Films with (100) faces compared by density of states near the Fermi level and work function

Calculations with PBEsol in SIESTA give the density of states near the Fermi level and work function of the 7 films with (100) faces collected in the table. The crystal structures had been relaxed beforehand with another method, PBE.

```
crystal,crystal structure,film,DOS within 0.2 eV of the Fermi level (states/eV per atom),work function (eV)
LaCu2Si2(100),I4/mmm,4.2 Å,0.413,3.60
TiNbSi2(100),Immm,5.4 Å,0.897,3.88
VS(100),Pnma,8.8 Å,0.823,4.87
TiCuGe(100),Cmcm,7.5 Å,0.777,3.92
ZrSi(100),Pnma,7.0 Å,0.540,2.38
NiPt(100),C2/m,17.4 Å,1.618,5.37
NiPtGe(100),I-4m2,7.7 Å,0.736,4.79
```

As a rule, though not always, the crystals whose work function is larger are also those whose density of states near the Fermi level is higher. Compare NiPtGe(100) with TiNbSi2(100). The work function of NiPtGe(100) is 4.79 eV, that of TiNbSi2(100) 3.88 eV, and yet the density of states near the Fermi level of NiPtGe(100) (0.736 states/eV per atom) is lower than that of TiNbSi2(100) (0.897 states/eV per atom). The largest work function in the table belongs to NiPt(100), at 5.37 eV, and the smallest to ZrSi(100), at 2.38 eV.